The lattice parameter b and lattice parameter a shown below were not measured but calculated, with PBE in SIESTA, for 9 crystals of space group C2/m that contain chlorine.

| crystal | b (Å) | a (Å) |
|---|---|---|
| Cs2BrCl | 5.07 | 16.812 |
| Y2Cl3 | 3.84 | 15.933 |
| Cu2Ag3Cl5 | 4.24 | 13.482 |
| Li2Cu2AgCl5 | 4.15 | 13.262 |
| Li3Cu2Cl5 | 4.00 | 13.120 |
| LiAg3Cl4 | 3.86 | 13.025 |
| Bi4PClO4 | 3.92 | 12.695 |
| Li4BrCl3 | 3.71 | 12.296 |
| Sb4PClO4 | 3.79 | 12.247 |

The lattice parameter a and the lattice parameter b generally go up together here: where the lattice parameter a is larger, the lattice parameter b is usually larger too. Not every pair follows the trend, however. Y2Cl3 has a larger lattice parameter a than Li3Cu2Cl5, with 15.933 Å compared with 13.120 Å, but its lattice parameter b of 3.84 Å is smaller than the 4.00 Å of Li3Cu2Cl5. Of all the crystals listed, Cs2BrCl has the largest lattice parameter b (5.07 Å) and Li4BrCl3 the smallest (3.71 Å).